# Calculated transverse speed of sound and density for crystals of space group C2/m that contain oxygen

The table below lists transverse speed of sound and density for 8 crystals of space group C2/m that contain oxygen, calculated with MACE-MPA-0+D3(BJ) in MACE.

| crystal | transverse speed of sound (km/s) | density (g/cm³) |
|---|---|---|
| Al4GeO8 | 5.0 | 3.935 |
| Mg2Ge3O8 | 3.3 | 4.800 |
| AlGaCu2O4 | 3.4 | 5.627 |
| Y6TaNbO14 | 3.9 | 5.833 |
| Ca2TaBiO6 | 2.8 | 6.675 |
| Ce3SnO8 | 2.9 | 7.189 |
| Sr2TaBiO6 | 2.5 | 7.333 |
| Ce3HfO8 | 2.9 | 7.927 |

There is a tendency for the transverse speed of sound to go down as the density goes up, with some exceptions. Y6TaNbO14 and Mg2Ge3O8 go against this tendency. Y6TaNbO14 has the higher density (5.833 g/cm³ against 4.800 g/cm³), yet its transverse speed of sound is higher (3.9 km/s against 3.3 km/s). The density is highest for Ce3HfO8, with 7.927 g/cm³, and lowest for Al4GeO8, with 3.935 g/cm³.